Calculated minimum direct gaps for crystals of space group Pm-3m

We calculated minimum direct gaps for 12 crystals of space group Pm-3m. The runs used revPBE in FLEUR. Results are in the table. Structures were not relaxed in these runs. They had been relaxed earlier with PBE. Unlike the other columns, mean atomic mass is not a calculated value. It is set by the formula.

| crystal | mean atomic mass (u) | minimum direct gap (eV) |
|---|---|---|
| Li8Te3O | 38 | 1.743 |
| ScAl3N4 | 23 | 2.138 |
| Ba3SrO4 | 70 | 2.314 |
| K8SeS3 | 41 | 2.469 |
| Na8SeS3 | 30 | 2.490 |
| Li8Se3O | 26 | 2.543 |
| Ag4Br3Cl | 88 | 2.715 |
| Li8S3O | 14 | 3.140 |
| Li8SeS3 | 19 | 3.209 |
| Mg3ZnO4 | 25 | 3.264 |
| Na4Br3Cl | 46 | 4.527 |
| Li4Br3Cl | 38 | 5.367 |

In this table the minimum direct gap and the mean atomic mass show no clear relation. Going down the group, with all else fixed, the minimum direct gap drops steadily: Li8SeS3 3.209 eV, Na8SeS3 2.490 eV, K8SeS3 2.469 eV. Grouped by whether they contain chlorine: mean minimum direct gap is 4.203 eV for the 3 that do and 2.590 eV for those that do not.